## Calculated band gap and bulk modulus for crystals with the wurtzite structure

Below you'll find 8 crystals with the wurtzite structure with their band gap and bulk modulus. These are calculated values. The method was r2SCAN+rVV10, run in VASP 6.6.1.

```
crystal  band gap (eV)  bulk modulus (GPa)
WN                0.00                 333
HgSe              0.00                  52
HgTe              0.00                  42
InAs              0.17                  60
CdSe              1.06                  54
InP               1.13                  71
BP                1.14                 173
CdTe              1.21                  42
```

There is no clear link between bulk modulus and band gap among these crystals.